Crystals of three elements, calculated elastic constant C13, shear modulus and elastic constant C33

The table below lists the elastic constant C13, shear modulus and elastic constant C33 of 9 crystals of three elements, calculated with PET-OMAD-S in UPET 0.3.1.

```
crystal   structure  C13 (GPa)  shear modulus (GPa)  C33 (GPa)
HfTaC2        P-6m2      181.2                  156        412
ReWO6        P4/mmm       46.4                  128        628
Hf4AlC3    P6_3/mmc       88.1                  111        266
ScCu2Si2     I4/mmm       91.1                   61        227
InAgO2     P6_3/mmc       86.7                   30        305
Al3Sb2P        P3m1       32.6                   29        117
GaIn2As3      I-4m2       44.0                   28         80
BaTiF6         R-3m       26.7                   24        110
NaSbTe2        R-3m       19.1                   16         45
```

As a rule, where the elastic constant C33 was higher, the shear modulus was higher too. Against the tendency, ReWO6 shows a higher elastic constant C33 than HfTaC2 (628 GPa vs. 412 GPa), while its shear modulus is lower (128 GPa vs. 156 GPa). The upper end of the shear modulus range was 156 GPa, for HfTaC2. The lower end was 16 GPa, for NaSbTe2.